## Volume per atom, density of states near the Fermi level, formation energy and Fermi velocity in a set of crystals of two elements

The following table covers 9 crystals of two elements. Their volume per atom, density of states near the Fermi level, formation energy and Fermi velocity are not measured values but results of RPBE calculations that I carried out with SIESTA.

```json
[
  {"crystal": "Hf2Ag", "structure": "I4/mmm", "volume per atom (Å³)": 21.35, "DOS within 0.2 eV of the Fermi level (states/eV per atom)": 0.418, "formation energy (eV/atom)": -0.1086, "mean Fermi velocity (×10⁵ m/s)": 4.526},
  {"crystal": "Hf2Au", "structure": "I4/mmm", "volume per atom (Å³)": 21.03, "DOS within 0.2 eV of the Fermi level (states/eV per atom)": 0.357, "formation energy (eV/atom)": -0.4402, "mean Fermi velocity (×10⁵ m/s)": 4.873},
  {"crystal": "Ga2Au", "structure": "antifluorite", "volume per atom (Å³)": 20.85, "DOS within 0.2 eV of the Fermi level (states/eV per atom)": 0.336, "formation energy (eV/atom)": -0.2143, "mean Fermi velocity (×10⁵ m/s)": 11.271},
  {"crystal": "Hf2Cu", "structure": "I4/mmm", "volume per atom (Å³)": 19.34, "DOS within 0.2 eV of the Fermi level (states/eV per atom)": 0.504, "formation energy (eV/atom)": -0.1465, "mean Fermi velocity (×10⁵ m/s)": 3.644},
  {"crystal": "TiSi", "structure": "rock salt", "volume per atom (Å³)": 16.94, "DOS within 0.2 eV of the Fermi level (states/eV per atom)": 0.303, "formation energy (eV/atom)": -0.4150, "mean Fermi velocity (×10⁵ m/s)": 3.363},
  {"crystal": "TaAl2", "structure": "P6/mmm", "volume per atom (Å³)": 16.54, "DOS within 0.2 eV of the Fermi level (states/eV per atom)": 0.679, "formation energy (eV/atom)": -0.1354, "mean Fermi velocity (×10⁵ m/s)": 3.914},
  {"crystal": "AgIr", "structure": "WC type", "volume per atom (Å³)": 16.38, "DOS within 0.2 eV of the Fermi level (states/eV per atom)": 1.217, "formation energy (eV/atom)": 0.4080, "mean Fermi velocity (×10⁵ m/s)": 2.906},
  {"crystal": "Co3Cu", "structure": "Cmmm", "volume per atom (Å³)": 11.50, "DOS within 0.2 eV of the Fermi level (states/eV per atom)": 1.203, "formation energy (eV/atom)": 0.1278, "mean Fermi velocity (×10⁵ m/s)": 2.566},
  {"crystal": "NbN", "structure": "NiAs type", "volume per atom (Å³)": 10.94, "DOS within 0.2 eV of the Fermi level (states/eV per atom)": 0.211, "formation energy (eV/atom)": -1.1602, "mean Fermi velocity (×10⁵ m/s)": 4.292}
]
```

At 0.4080 eV/atom, the formation energy of AgIr is the highest in the set. The lowest formation energy belongs to NbN, with -1.1602 eV/atom. As a tendency, the density of states near the Fermi level and the formation energy rise together: the crystals whose density of states near the Fermi level is higher are mostly those whose formation energy is higher. Hf2Au does not fit this tendency: its density of states near the Fermi level is higher than that of Ga2Au (0.357 states/eV per atom against 0.336 states/eV per atom), yet its formation energy is lower (-0.4402 eV/atom against -0.2143 eV/atom). The series Hf2Cu -0.1465 eV/atom, Hf2Ag -0.1086 eV/atom, Hf2Au -0.4402 eV/atom differs in one element only, taken from successive rows of one group. The formation energy rises at some steps and falls at others.